The following table gives the lattice parameter a and minimum direct gap for 6 crystals with the antifluorite structure. Every entry is the result of a PW91 calculation performed with SIESTA.

| crystal | a (Å) | minimum direct gap (eV) |
|---|---|---|
| Rb2Se | 8.0044 | 2.294 |
| Rb2S | 7.7995 | 2.439 |
| K2Se | 7.6834 | 2.387 |
| Na2Se | 6.8647 | 2.100 |
| Mg2Ge | 6.4488 | 0.992 |
| Mg2Si | 6.3991 | 1.902 |

The largest lattice parameter a in the table belongs to Rb2Se and the smallest to Mg2Si. There is a tendency, though not a strict one, for the minimum direct gap to increase with the lattice parameter a.

Consider Rb2Se and Rb2S. The lattice parameter a is 8.0044 Å for Rb2Se and 7.7995 Å for Rb2S, so Rb2Se has the larger lattice parameter a. Its minimum direct gap, however, is smaller: 2.294 eV, as against 2.439 eV. The series Na2Se 6.8647 Å, K2Se 7.6834 Å, Rb2Se 8.0044 Å differs in a single element, taken from successive rows of one group, and the lattice parameter a grows steadily along it. Averaged over the 3 crystals that contain selenium, the lattice parameter a is 7.5175 Å. For the remaining crystals the mean is 6.8825 Å.